**Calculated phonon-limited resistivity at 300 K, transverse speed of sound and maximum zone-centre phonon frequency without LO shift of crystals of two elements**

The table lists the phonon-limited resistivity at 300 K, transverse speed of sound and maximum zone-centre phonon frequency without LO shift of 16 crystals of two elements, calculated with PBEsol in the unnamed plane-wave code.

| crystal | resistivity from phonons at 300 K (μΩ cm) | transverse speed of sound (km/s) | max. phonon at Γ, no LO shift (cm⁻¹) |
|---|---|---|---|
| ScAl2 (cubic Laves) | 19.4 | 4.92 | 474.3 |
| V5Al (Cmmm) | 54.7 | 3.32 | 389.8 |
| HfSi2 (Fddd) | 11.3 | 3.67 | 381.3 |
| V7Cu (Im-3m) | 35.5 | 2.85 | 308.9 |
| LiAg7 (Fm-3m) | 2.7 | 1.95 | 290.6 |
| NbMo3 (Immm) | 4.6 | 3.34 | 269.0 |
| TaW7 (P-4m2) | 17.7 | 2.64 | 262.5 |
| NbW4 (R-3m) | 4.2 | 2.81 | 253.9 |
| Ta2Mo3 (R-3m) | 5.5 | 2.79 | 242.2 |
| NbRe2 (CdI2 type) | 15.7 | 2.82 | 237.9 |
| Pd5Mo (P-62m) | 45.6 | 2.34 | 234.0 |
| TaMo2 (P-3m1) | 4.4 | 2.87 | 232.2 |
| NbAu3 (P4/mmm) | 11.6 | 1.70 | 205.2 |
| CuAg7 (Fm-3m) | 2.2 | 1.98 | 197.0 |
| TaNb (Cmmm) | 15.4 | 2.06 | 171.9 |
| YSn3 (Cu3Au type) | 21.2 | 1.69 | 152.0 |

No crystal in the table exceeds the phonon-limited resistivity at 300 K of V5Al (54.7 μΩ cm), and none falls below that of CuAg7 (2.2 μΩ cm). No evident pattern links the phonon-limited resistivity at 300 K to the maximum zone-centre phonon frequency without LO shift among these crystals.